Current results on maximum gap near the Fermi level, change in volume per atom and distance to the site's neighbours for point defects in crystals that contain phosphorus

The table below lists the maximum gap near the Fermi level, change in volume per atom and distance to the site's neighbours I have calculated so far for 7 point defects in crystals that contain phosphorus, using PBEsol in the unnamed code.

```
crystal,crystal structure,defect,max. gap near the Fermi level (eV),change in volume (%),mean distance to neighbours (Å)
CdSiP2,I-42d,25% B,1.037,-5.40,2.00
CdP2,Pna2_1,25% Au,1.047,-3.57,2.42
MgSiP2,I-42d,"S-doped, cell of 40 atoms",1.149,-0.53,2.30
CaP,P-62m,"As-doped, cell of 72 atoms",0.254,0.22,2.41
ZnGeP2,I-42d,"Ag-doped, cell of 40 atoms",0.939,0.48,2.40
AlInP2,P3m1,"Hg-doped, cell of 36 atoms",1.446,0.81,2.53
Al2InP3,P3m1,"Pb-doped, −2.4% biaxial strain in the (0001) plane, cell of 24 atoms",0.328,1.34,2.62
```

- Pb-doped Al2InP3 comes out with the largest change in volume per atom in the table, 1.34 %, while the smallest change in volume per atom, −5.40 %, belongs to CdSiP2 with 25% B.
- As far as I can see, the distance to the site's neighbours tends to follow the change in volume per atom: where the change in volume per atom is larger, the distance to the site's neighbours is usually larger too.
- I note an exception in Ag-doped ZnGeP2 compared with CdP2 with 25% Au: its change in volume per atom is larger (0.48 % versus −3.57 %), while its distance to the site's neighbours is smaller (2.40 Å versus 2.42 Å).